## Films that contain oxygen: ionisation energy and minimum direct gap

VASP calculations with PBE+rVV10L gave the ionisation energy and minimum direct gap of the 11 films that contain oxygen tabulated below. The crystal structures were relaxed beforehand with PBE.

\begin{tabular}{lrrrr}
\hline
crystal & crystal structure & film & ionisation energy (eV) & minimum direct gap (eV) \\
\hline
ZrSiO4(001) & I4\_1/a & 10.6 Å & 7.395 & 4.077 \\
LuTaO4(001) & P2/c & 5.2 Å & 6.766 & 3.228 \\
CaLaAlO4(100) & I4mm & 9.3 Å & 4.492 & 2.708 \\
HfO2(100) & P4\_2/nmc & 5.4 Å & 4.773 & 2.444 \\
TaNbO5(100) & Pmn2\_1 & 9.6 Å & 6.230 & 2.166 \\
Ta2O5(010) & Cmmm & 13.1 Å & 5.623 & 1.944 \\
Ge2N2O(110) & Imm2 & 11.8 Å & 6.830 & 1.838 \\
BaSrO2(110) & P4/mmm & 10.9 Å & 3.109 & 1.819 \\
In2O3(0001) & R-3c & 9.8 Å & 6.452 & 1.297 \\
SnO2(100) & Pbcn & 7.2 Å & 7.937 & 1.266 \\
NaLaO2(110) & I4\_1/amd & 5.1 Å & 3.089 & 1.072 \\
\hline
\end{tabular}

Of these crystals, ZrSiO4(001) has the largest minimum direct gap, at 4.077 eV, and NaLaO2(110) the smallest minimum direct gap, at 1.072 eV. In this table, the minimum direct gap does not follow the ionisation energy in any clear way. Similar ionisation energy does not imply similar minimum direct gap: LuTaO4(001) and Ge2N2O(110) have 6.766 eV and 6.830 eV but 3.228 eV and 1.838 eV.